I've put the minimum direct gap, volume per atom and density of 10 crystals of space group P6_3/mmc into the table below. The figures come from PBEsol calculations run in GPAW 26.7.0. The mean atomic masses come straight from the chemical formulae rather than from the calculations.

```
crystal  mean atomic mass (u)  minimum direct gap (eV)  volume per atom (Å³)  density (g/cm³)
MgO                      20.2                     3.29                  11.1              3.0
Na2S                     26.0                     1.70                  20.0              2.2
RbMgF3                   33.4                     6.85                  14.0              4.0
CaS                      36.1                     2.99                  27.4              2.2
ZnO                      40.7                     0.97                  11.3              6.0
KZnAs                    59.8                     0.42                  25.7              3.9
MgI2                     92.7                     1.60                  40.3              3.8
CsLuS2                   93.0                     2.69                  26.7              5.8
CsBr                    106.4                     4.17                  57.7              3.1
PbSe                    143.1                     0.99                  34.8              6.8
```

The volume per atom ranges from 11.1 Å³ for MgO up to 57.7 Å³ for CsBr. If you compare two crystals, the one with the higher mean atomic mass usually has the larger volume per atom as well. There are exceptions, such as ZnO compared with Na2S. The mean atomic mass is higher for ZnO, at 40.7 u rather than 26.0 u, and yet the volume per atom is smaller, at 11.3 Å³ rather than 20.0 Å³.